Calculated maximum atomic spin moment and maximum gap near the Fermi level for point defects in crystals that contain oxygen

For 16 point defects in crystals that contain oxygen, the maximum atomic spin moment and maximum gap near the Fermi level were calculated with mTASK in VASP. The results are listed in the table below. The structures were not relaxed with the method used here but were obtained earlier with r2SCAN.

| crystal | crystal structure | defect | max. spin moment of an atom (μB) | max. gap near the Fermi level (eV) |
|---|---|---|---|---|
| BaMoO4 | I4_1/a | Na-doped, cell of 24 atoms | 0.1 | 4.99 |
| InCuO2 | R-3m | Zn-doped, cell of 28 atoms | 0.1 | 1.28 |
| MgO2 | Pa-3 | 3.12% B | 0.2 | 2.93 |
| Mg3ZnGe2O8 | R-3m | Sb-doped, cell of 28 atoms | 0.2 | 1.81 |
| GaAgO2 | R-3m | Pb-doped, cell of 28 atoms | 0.2 | 1.68 |
| Ba4Zr3O10 | I4/mmm | Cs-doped, cell of 34 atoms | 0.4 | 4.23 |
| In2O3 | R-3c | 25% Li | 0.4 | 3.34 |
| ZrO2 | Pca2_1 | 12.5% Cd | 0.5 | 4.38 |
| RhBO3 | R-3c | Pt-doped, cell of 40 atoms | 0.5 | 1.27 |
| MgO | rock salt | Au-doped, cell of 32 atoms | 0.5 | 2.64 |
| BiVO4 | I4_1/amd | 25% W | 0.6 | 2.88 |
| LiTaO3 | R3c | Ba-doped, cell of 40 atoms | 0.6 | 2.52 |
| NbInO4 | P2/c | Si-doped, cell of 24 atoms | 0.7 | 3.62 |
| CaAl2O4 | P2_1/m | Sc-doped, cell of 28 atoms | 0.9 | 5.20 |
| ZnO | zinc blende | Pd-doped, cell of 32 atoms | 1.2 | 1.18 |
| WO3 | P6/mmm | Mn-doped, cell of 24 atoms | 3.1 | 0.78 |

Of the crystals listed, Sc-doped CaAl2O4 has the largest maximum gap near the Fermi level, 5.20 eV, and Mn-doped WO3 has the smallest, 0.78 eV. The table shows no clear relation between maximum atomic spin moment and maximum gap near the Fermi level.